Calculated volume per atom and band gap, crystals that contain fluorine

The following table holds volume per atom and band gap of 8 crystals that contain fluorine, as computed with PBE in VASP 6.6.1.

```
crystal                    volume per atom (Å³)  band gap (eV)
CaPb2F6 (C2/m)                             16.6            4.7
PtF2 (I4_1/amd)                            14.3            0.0
K2F (P4/mmm)                               41.4            0.0
SiF5 (I4/m)                                14.8            0.2
TlF3 (ReO3 type)                           20.8            0.7
RaF2 (fluorite)                            22.3            5.9
MoBrF3 (cubic perovskite)                  19.2            0.0
BF (P4/mmm)                                 8.1            0.5
```

The volume per atom and the band gap vary here without any clear connection.